## Films with (111) faces compared by work function and density of states near the Fermi level

For 12 films with (111) faces, the table gives the work function and density of states near the Fermi level as calculated with r2SCAN in VASP. The calculations start from crystal structures that PBE has already relaxed.

```
crystal	crystal structure	film	work function (eV)	DOS within 0.2 eV of the Fermi level (states/eV per atom)
NiSi2(111)	fluorite	12.6 Å	4.69	0.3
TaIr3(111)	Cu3Au type	9.1 Å	5.31	0.8
Zr3Al(111)	Cu3Au type	7.6 Å	4.01	1.7
PdSe2(111)	Pa-3	3.6 Å	5.29	1.0
TiH2(111)	fluorite	10.2 Å	4.11	0.7
Cu(111)	–	8 Å, Cu at the surface	4.77	0.3
ScPt3(111)	Cu3Au type	9.2 Å	4.89	0.9
ZrIr3(111)	Cu3Au type	6.9 Å	4.83	1.1
Fe3Pt(111)	Cu3Au type	4.3 Å	4.84	0.9
Cs2TaCl6(111)	Fm-3m	18.4 Å	3.20	1.0
Ru(111)	fcc	8.8 Å	4.92	1.6
K(111)	bcc	21.4 Å	2.15	0.8
```

Across the table, the density of states near the Fermi level and the work function vary without a clear pattern between them.